## A table of density, density of states near the Fermi level and volume per atom for crystals of space group Pm-3m

Using r2SCAN+D3(BJ) in GPAW, we obtained the density, density of states near the Fermi level and volume per atom of 12 crystals of space group Pm-3m. The table shows them.

```
crystal  density (g/cm³)  DOS within 0.2 eV of the Fermi level (states/eV per atom)  volume per atom (Å³)
Sn                 7.041                                                       0.53                27.998
Sb                 7.030                                                       0.44                28.759
In                 7.017                                                       0.50                27.172
Te                 6.717                                                       0.55                31.546
As                 6.403                                                       0.37                19.429
Se                 6.017                                                       0.46                21.795
LaB6               4.785                                                       0.12                10.102
Ba3MgO             4.302                                                       0.90                34.912
P                  3.631                                                       0.29                14.164
Sr3MgO             3.411                                                       0.70                29.514
Si                 2.931                                                       0.40                15.911
Ca3MgO             2.213                                                       0.51                24.097
```

The highest density of states near the Fermi level in the table belongs to Ba3MgO (0.90 states/eV per atom). The lowest density of states near the Fermi level belongs to LaB6 (0.12 states/eV per atom). Volume per atom and density of states near the Fermi level mostly rise together. A larger volume per atom usually comes with a higher density of states near the Fermi level. An exception is Sb. Its volume per atom of 28.759 Å³ is larger than the 24.097 Å³ of Ca3MgO. Its density of states near the Fermi level of 0.44 states/eV per atom is lower than the 0.51 states/eV per atom of Ca3MgO. For the 3 crystals that contain oxygen, the density of states near the Fermi level averages 0.70 states/eV per atom. The remaining crystals average 0.41 states/eV per atom. In the series Ca3MgO 0.51 states/eV per atom, Sr3MgO 0.70 states/eV per atom, Ba3MgO 0.90 states/eV per atom, one element moves down its group. The density of states near the Fermi level rises at each step.